# The densities of states near the Fermi level of crystals that contain copper

The table lists the densities of states near the Fermi level of 14 crystals that contain copper, as calculated with vdW-DF-C09 in SIESTA. The crystal structures were relaxed beforehand, with PBE. The mean atomic mass is listed for reference. It was not computed. It is fixed by the formula.

```
crystal   structure  mean atomic mass (u)  DOS within 0.2 eV of the Fermi level (states/eV per atom)
CuGeO2       P4/nmm                  42.0                                                      0.311
AlCu           P3m1                  45.3                                                      0.319
GaCu           P3m1                  66.6                                                      0.323
LuInCu2     Heusler                 104.2                                                      0.353
Mg3CuO4        C2/m                  25.1                                                      0.355
Cu2AgPt        R-3m                 107.5                                                      0.368
CuPt           R-3m                 129.3                                                      0.430
Al2CoCu      Pmc2_1                  44.1                                                      0.434
GaCuTeSe     P4/mmm                  85.0                                                      0.441
NiCuAgSn       Pmm2                  87.2                                                      0.447
Al4CuRu        I422                  45.4                                                      0.506
CoCu7          Pmmm                  63.0                                                      0.608
Co2Cu4Ag       C2/m                  68.6                                                      0.823
TiCu           P3m1                  55.7                                                      1.087
```

For TiCu the density of states near the Fermi level is 1.087 states/eV per atom. No crystal in the table goes above that. For CuGeO2 it is 0.311 states/eV per atom, and none goes below. In this table, knowing the mean atomic mass of a crystal tells you little about its density of states near the Fermi level. The two are not clearly linked.